# Table of calculated energy above the bulk, layer spacing and mean nearest-neighbour distance for sheets that contain zinc

The table lists the calculated energy above the bulk, layer spacing and mean nearest-neighbour distance of 10 sheets that contain zinc. All values were obtained with PET-MAD-S 1.6+D3(BJ) in UPET.

| crystal | form | energy above the bulk (J/m²) | layer spacing (Å) | mean nearest-neighbour distance (Å) |
|---|---|---|---|---|
| ZnGeBr6 | 2 layers | 0.22 | 6.142 | 2.515 |
| MgZnI4 | 2 layers | 0.23 | 6.782 | 2.860 |
| MgZnBr4 | 2 layers | 0.24 | 6.266 | 2.628 |
| MgZnCl4 | 2 layers | 0.24 | 5.840 | 2.470 |
| ZnPbTeSe | 2 layers | 0.28 | 8.143 | 2.681 |
| ZnPbSe2 | 2 layers | 0.29 | 8.106 | 2.576 |
| Zn2PBr | 3 layers | 0.32 | 6.826 | 2.353 |
| ZnPS3 | 2 layers | 0.33 | 6.453 | 2.131 |
| ZnBi2Se4 | 2 layers | 0.38 | 12.763 | 2.768 |
| ZnIn2S4 | 2 layers | 0.60 | 12.324 | 2.418 |

With 0.60 J/m², ZnIn2S4 has the highest energy above the bulk of all crystals in the table, whereas the energy above the bulk of ZnGeBr6 is lowest, at 0.22 J/m². In general, a higher energy above the bulk is accompanied by a larger layer spacing. An exception to this trend is ZnPS3: its energy above the bulk is higher than that of ZnPbTeSe (0.33 J/m² vs 0.28 J/m²), yet its layer spacing is smaller (6.453 Å vs 8.143 Å). When the crystals are divided according to whether they contain magnesium, the mean energy above the bulk is 0.24 J/m² for the 3 that do and 0.35 J/m² for those that do not.